The table below lists 14 films with (10-11) faces with their mean nearest-neighbour distance and surface energy. All of these values come from EAM calculations run in LAMMPS 22 Jul 2025.

```
crystal          crystal structure    film  mean nearest-neighbour distance (Å)  surface energy (J/m²)
Ag(10-11)                 P6_3/mmc   4.2 Å                                 2.83                   0.69
Ag2Au(10-11)             CdI2 type   9.6 Å                                 2.81                   0.92
Al(10-11)                 P6_3/mmc   7.8 Å                                 2.79                   0.99
AgAu4(10-11)                  R-3m  10.1 Å                                 2.77                   1.09
AlAu4(10-11)                  R-3m   5.1 Å                                 2.71                   1.01
Al4Ni(10-11)                  R-3m   9.8 Å                                 2.64                   1.09
Ru(10-11)                      hcp   6.1 Å                                 2.64                   2.98
Cu4Au(10-11)                  R-3m   9.2 Å                                 2.52                   1.42
FeNi(10-11)                   R-3m   6.4 Å                                 2.47                   1.74
AlCu4(10-11)                  R-3m   4.5 Å                                 2.47                   1.36
Ni2Pt(10-11)                 P-3m1   6.4 Å                                 2.47                   2.37
FeCu4(10-11)                  R-3m   6.6 Å                                 2.45                   1.67
Co2Ni2Cu(10-11)               R-3m   6.4 Å                                 2.44                   2.06
Fe2Ni3(10-11)                 R-3m   4.3 Å                                 2.41                   1.86
```

In general, a higher surface energy comes with a smaller mean nearest-neighbour distance in this table, with some exceptions. One pair that breaks the pattern is Ru(10-11) and FeCu4(10-11). The surface energy of Ru(10-11) is 2.98 J/m² and that of FeCu4(10-11) is 1.67 J/m², yet the mean nearest-neighbour distance of Ru(10-11), 2.64 Å, is larger than the 2.45 Å of FeCu4(10-11).